# Computed mean nearest-neighbour distance and density across crystals of three elements

For 8 crystals of three elements, mean nearest-neighbour distance and density were computed with VASP 6.6.1 at the PBE level and are collected below. The mean atomic mass is not a calculated result but follows from the formula.

\begin{tabular}{lrrr}
\hline
crystal & mean nearest-neighbour distance (Å) & mean atomic mass (u) & density (g/cm³) \\
\hline
BaPbSe2 (P4/mmm) & 3.2239 & 126 & 6.21 \\
CsSbP2 (Fd-3m) & 3.0656 & 79 & 2.75 \\
MgRh2Sn (Heusler) & 2.7468 & 87 & 9.08 \\
Y3SbC (Pm-3m) & 2.6388 & 80 & 5.74 \\
Ga4SbAs3 (I-42m) & 2.5172 & 78 & 5.14 \\
MgSnP2 (P3m1) & 2.5073 & 51 & 3.31 \\
Ga3AlN4 (R-3m) & 2.1023 & 37 & 6.44 \\
SrSb2O6 (P-31m) & 2.0842 & 47 & 5.23 \\
\hline
\end{tabular}

With 3.2239 Å, the mean nearest-neighbour distance of BaPbSe2 is the largest in the set. At the other end, SrSb2O6 has 2.0842 Å. Where the mean nearest-neighbour distance is larger, the mean atomic mass is usually higher too. This does not hold for CsSbP2 and MgRh2Sn: CsSbP2 has the larger mean nearest-neighbour distance (3.0656 Å against 2.7468 Å), but its mean atomic mass is lower (79 u against 87 u).